We calculated the density of states near the Fermi level and maximum atomic spin moment of 8 crystals with the Heusler structure using PBEsol as implemented in GPAW 26.7.0, and the results are collected in the following table. Prior to these calculations, all structures were relaxed with PBE. Unlike the other columns, the mean atomic mass was obtained from the formula rather than from the calculations.

```json
[
  {"crystal": "Mn2CdHg", "DOS within 0.2 eV of the Fermi level (states/eV per atom)": 0.57, "mean atomic mass (u)": 106, "max. spin moment of an atom (μB)": 3.7},
  {"crystal": "MnTlNi2", "DOS within 0.2 eV of the Fermi level (states/eV per atom)": 0.71, "mean atomic mass (u)": 94, "max. spin moment of an atom (μB)": 3.5},
  {"crystal": "MnInNi2", "DOS within 0.2 eV of the Fermi level (states/eV per atom)": 0.69, "mean atomic mass (u)": 72, "max. spin moment of an atom (μB)": 3.5},
  {"crystal": "MnGaNi2", "DOS within 0.2 eV of the Fermi level (states/eV per atom)": 0.69, "mean atomic mass (u)": 61, "max. spin moment of an atom (μB)": 3.3},
  {"crystal": "CdFe2Hg", "DOS within 0.2 eV of the Fermi level (states/eV per atom)": 1.91, "mean atomic mass (u)": 106, "max. spin moment of an atom (μB)": 2.7},
  {"crystal": "CoAg2Ru", "DOS within 0.2 eV of the Fermi level (states/eV per atom)": 1.16, "mean atomic mass (u)": 94, "max. spin moment of an atom (μB)": 1.9},
  {"crystal": "CoAg2Pb", "DOS within 0.2 eV of the Fermi level (states/eV per atom)": 1.33, "mean atomic mass (u)": 120, "max. spin moment of an atom (μB)": 1.6},
  {"crystal": "AlCoAg2", "DOS within 0.2 eV of the Fermi level (states/eV per atom)": 1.20, "mean atomic mass (u)": 75, "max. spin moment of an atom (μB)": 1.3}
]
```

The maximum atomic spin moment is largest for Mn2CdHg (3.7 μB) and smallest for AlCoAg2 (1.3 μB). Across the table, the maximum atomic spin moment generally runs opposite to the density of states near the Fermi level: where the density of states near the Fermi level is higher, the maximum atomic spin moment is usually smaller. This trend does not hold for every pair, however. Of CdFe2Hg and AlCoAg2, CdFe2Hg has the higher density of states near the Fermi level (1.91 states/eV per atom against 1.20 states/eV per atom), yet its maximum atomic spin moment (2.7 μB) is larger than that of AlCoAg2 (1.3 μB). The 3 crystals that contain cobalt have a mean maximum atomic spin moment of 1.6 μB, while the remaining ones average 3.3 μB.